# Crystals of space group R-3 that contain nitrogen, calculated formation energy and band gap

Logged here are 6 crystals of space group R-3 that contain nitrogen with their formation energy and band gap, computed at the PBE level using SIESTA 5.4.2. The mean atomic mass given in the table is simply taken from the formula of each crystal.

| crystal | formation energy (eV/atom) | mean atomic mass (u) | band gap (eV) |
|---|---|---|---|
| Li16Sb2N8O | -0.6613 | 17.9 | 2.6 |
| Li16Nb2N8O | -1.0237 | 15.7 | 3.5 |
| Hf3CN | -1.1450 | 112.3 | 0.0 |
| Zr3Hf3C2N2 | -1.1520 | 86.1 | 0.0 |
| Zr3CN | -1.1615 | 59.9 | 0.0 |
| Ti3CN | -1.2092 | 33.9 | 0.0 |

For formation energy, the extremes are Li16Sb2N8O at -0.6613 eV/atom and Ti3CN at -1.2092 eV/atom, the former being the highest and the latter the lowest in the set. On the whole, crystals with a larger band gap also have a higher formation energy. The tendency is not without exceptions. It does not hold for Li16Nb2N8O against Li16Sb2N8O: band gap 3.5 eV against 2.6 eV, but formation energy -1.0237 eV/atom against -0.6613 eV/atom, so the formation energy of Li16Nb2N8O is lower.